Calculated density of states near the Fermi level and maximum atomic spin moment across crystals that contain cadmium

We run FLEUR MaX-R8.1 with PBE on 11 crystals that contain cadmium and report their calculated density of states near the Fermi level and maximum atomic spin moment in the table. A relaxation with PBEsol precedes these calculations and fixes the structures. The column for mean atomic mass follows directly from each formula and involves no calculation of the crystal.

| crystal | structure | DOS within 0.2 eV of the Fermi level (states/eV per atom) | mean atomic mass (u) | max. spin moment of an atom (μB) |
|---|---|---|---|---|
| GdCd | CsCl type | 1.05 | 134.83 | 7.169 |
| LiDy4Cd2Fe | R-3m | 6.55 | 117.20 | 4.680 |
| LiDy4MnCd2 | R-3m | 7.95 | 117.09 | 4.649 |
| MnCdTe2 | P-3m1 | 0.41 | 105.64 | 4.121 |
| CrCdTeS | P3m1 | 0.56 | 81.02 | 3.132 |
| Mn3Zn2Cd | Cmmm | 0.83 | 68.00 | 3.115 |
| CdCoO2 | P-4m2 | 0.41 | 50.84 | 2.491 |
| Cd2Co3O5 | I-4m2 | 0.57 | 48.16 | 2.396 |
| Mn2CdSi | P4/mmm | 0.54 | 62.59 | 2.246 |
| CdCo | WC type | 1.23 | 85.67 | 1.578 |
| CdNi2Ru | Heusler | 1.32 | 82.72 | 1.159 |

GdCd shows the largest maximum atomic spin moment in the table (7.169 μB), while CdNi2Ru shows the smallest (1.159 μB). A higher mean atomic mass tends to go with a larger maximum atomic spin moment in this set. One exception involves CdNi2Ru and CdCoO2. The mean atomic mass of CdNi2Ru is higher (82.72 u against 50.84 u), but its maximum atomic spin moment is smaller (1.159 μB against 2.491 μB). Averaged over the 3 crystals that contain cobalt, the maximum atomic spin moment comes to 2.155 μB, against 3.784 μB for the rest.